# Bulk modulus, minimum optical phonon frequency, volume per atom and Young's modulus across crystals of space group Cm

The bulk modulus, minimum optical phonon frequency, volume per atom and Young's modulus in this table came from SevenNet-l3i5 calculations run in SevenNet, one for each of the 20 crystals of space group Cm.

```
crystal        bulk modulus (GPa)  min. optical phonon at Γ (cm⁻¹)  volume per atom (Å³)  Young's modulus (GPa)
Ge13Sn                      57.20                            52.33                 24.49                  63.38
Co4SiGe3                   156.30                           105.03                 13.11                 170.15
Zn4Te2SeS                   53.24                            43.95                 25.55                  53.89
Sc3InO6                    142.76                            65.02                 12.73                 126.61
Al2In4As3N3                 65.43                            51.50                 19.81                  57.20
ZnHgS2                      56.34                            23.86                 23.48                  50.93
ZrTa2CN2                   246.63                            94.88                 12.56                 255.45
ZrHfPb2O6                  118.78                            31.89                 14.96                 137.99
NaLiY2S4                    45.98                            91.54                 21.72                  66.81
Al5CoCu                    110.94                           113.55                 14.31                 104.72
Lu2AlGaO6                  115.77                            77.98                 12.03                 147.50
Al3GaIn2As3N3               81.81                            70.05                 18.59                  68.95
Sc2GaInS6                   38.92                            47.47                 22.31                  51.22
ScAlIn2N4                  138.83                            90.65                 14.16                 140.87
MgCuO2                     102.61                            68.41                 11.88                  57.65
MnFe2Ni2Pd                 142.30                            88.64                 12.55                 119.70
Zn3Cd2Te3Se2                44.02                            35.30                 29.59                  44.62
Pt3Te4Se2                   20.76                            28.55                 26.09                  28.54
W3Si5Ge                    218.83                            90.49                 14.01                 250.86
Mg4TeSeS2                   44.28                            51.11                 26.58                  44.81
```

The highest minimum optical phonon frequency in the table belonged to Al5CoCu (113.55 cm⁻¹), and the lowest minimum optical phonon frequency belonged to ZnHgS2 (23.86 cm⁻¹). When we lined up minimum optical phonon frequency against Young's modulus, the crystals with a higher minimum optical phonon frequency mostly had a higher Young's modulus too, though not in every case. One exception was MgCuO2 against ZrHfPb2O6. MgCuO2 had the higher minimum optical phonon frequency (68.41 cm⁻¹ against 31.89 cm⁻¹), yet its Young's modulus was lower, 57.65 GPa against 137.99 GPa.